## Computed elastic constant C44 and static permittivity of crystals of two elements

Using VASP 6.6.1 with PBE, we calculated the elastic constant C44 and static permittivity of 11 crystals of two elements, and the results are collected in the table.

| crystal | structure | C44 (GPa) | static relative permittivity |
|---|---|---|---|
| Si9Sn | I-4 | 67.81 | 14 |
| SnO2 | Fd-3m | 23.76 | 7 |
| SrF2 | fluorite | 28.42 | 8 |
| RbH | rock salt | 7.93 | 9 |
| GeO2 | P3_121 | 33.49 | 6 |
| SiC | P6_3mc | 158.03 | 11 |
| GaN | rock salt | 203.73 | 73 |
| BSb | zinc blende | 100.21 | 12 |
| Y2O3 | P-3m1 | 77.19 | 22 |
| SnO2 | P3_221 | 7.19 | 8 |
| Na2Se | antifluorite | 14.68 | 7 |

- Crystals with a higher elastic constant C44 mostly have a higher static permittivity as well, though not without exceptions.
- For GeO2 (elastic constant C44 33.49 GPa, static permittivity 6) and RbH (elastic constant C44 7.93 GPa, static permittivity 9), the tendency fails: the higher elastic constant C44 belongs to GeO2, yet its static permittivity is lower.
- The comparison of SnO2 (Fd-3m) with SnO2 (P3_221) runs against the tendency too: elastic constant C44 is 23.76 GPa for SnO2 (Fd-3m) and 7.19 GPa for SnO2 (P3_221), so SnO2 (Fd-3m) has the higher elastic constant C44, but static permittivity is 7 for SnO2 (Fd-3m) and 8 for SnO2 (P3_221), which makes it lower for SnO2 (Fd-3m).